The volume per atom and density of crystals that contain selenium

For 18 crystals that contain selenium, the volume per atom and density were computed with Stillinger-Weber in LAMMPS 22 Jul 2025, and the results appear in the table. No calculation was needed for the mean atomic mass, which followed from each formula.

| crystal | mean atomic mass (u) | volume per atom (Å³) | density (g/cm³) |
|---|---|---|---|
| Hg6TeSe3S2 (P3m1) | 136.01 | 27.871 | 8.104 |
| CdHgSeS (Pmm2) | 106.01 | 26.405 | 6.667 |
| Cd5HgSe6 (P3m1) | 103.04 | 27.758 | 6.164 |
| Cd5Te3Se2 (Cm) | 110.28 | 31.347 | 5.842 |
| ZnCd2Te2Se (P3m1) | 104.06 | 29.780 | 5.803 |
| Zn3Cd2Te4Se (R3m) | 101.03 | 29.293 | 5.727 |
| ZnCdTeSe (R3m) | 96.09 | 28.072 | 5.684 |
| Zn6Te5Se (P31m) | 92.44 | 27.341 | 5.614 |
| ZnCd3Te2SeS (Pm) | 96.11 | 28.514 | 5.597 |
| Zn4Te3Se (P-4m2) | 90.41 | 26.945 | 5.572 |
| Cd5HgSeS5 (P3m1) | 83.49 | 25.341 | 5.471 |
| Cd8TeSe4S3 (P3m1) | 89.93 | 27.297 | 5.471 |
| Zn2TeSe (Pm) | 84.33 | 25.604 | 5.469 |
| Cd4TeSeS2 (Amm2) | 90.04 | 27.662 | 5.405 |
| Cd5SeS4 (R3m) | 76.93 | 25.386 | 5.032 |
| ZnCd3SeS3 (P1) | 72.22 | 24.217 | 4.952 |
| Zn5Se3S2 (I-4m2) | 62.79 | 21.724 | 4.800 |
| Zn3Cd3SeS5 (P3m1) | 64.39 | 22.681 | 4.714 |

At one end of the range was Cd5Te3Se2, with a volume per atom of 31.347 Å³. At the other was Zn5Se3S2, with 21.724 Å³. Where the volume per atom was larger, the mean atomic mass was usually higher too. One exception was ZnCdTeSe compared with CdHgSeS. Its volume per atom was larger, at 28.072 Å³ versus 26.405 Å³, but its mean atomic mass, at 96.09 u, was lower than the 106.01 u of CdHgSeS. The volume per atom hardly separated Hg6TeSe3S2 from Cd4TeSeS2 (27.871 Å³ against 27.662 Å³). The mean atomic mass did, at 136.01 u against 90.04 u.